# Volume per atom, heat capacity at 300 K, Drude plasma energy and bulk modulus for a set of crystals that contain lutetium

Below you will find 8 crystals that contain lutetium with their volume per atom, heat capacity at 300 K, Drude plasma energy and bulk modulus, all of them computed with PBEsol in VASP.

| crystal | structure | volume per atom (Å³) | isobaric heat capacity at 300 K (J/(K·mol of atoms)) | Drude plasma energy (eV) | bulk modulus (GPa) |
|---|---|---|---|---|---|
| LuHg | CsCl type | 23.2 | 25.69 | 5.15 | 82 |
| LuAl3 | Cu3Au type | 18.1 | 23.40 | 6.11 | 86 |
| LuH2 | fluorite | 10.2 | 10.76 | 5.13 | 98 |
| LuInCu2 | Heusler | 16.8 | 25.13 | 5.28 | 104 |
| LuAu | CsCl type | 20.9 | 25.57 | 5.88 | 109 |
| LuAu2 | I4/mmm | 19.3 | 25.32 | 5.17 | 127 |
| LuNi2B2C | I4/mmm | 10.3 | 19.18 | 4.68 | 207 |
| LuPt3 | Cu3Au type | 16.1 | 25.15 | 4.90 | 211 |

Crystals with a higher heat capacity at 300 K mostly have a larger volume per atom as well. LuPt3 and LuAl3 go against this. The heat capacity at 300 K of LuPt3 is higher (25.15 J/(K·mol of atoms) against 23.40 J/(K·mol of atoms)), but its volume per atom is smaller than that of LuAl3 (16.1 Å³ against 18.1 Å³). Of all the crystals here, LuHg has the highest heat capacity at 300 K (25.69 J/(K·mol of atoms)), while LuH2 has the lowest (10.76 J/(K·mol of atoms)).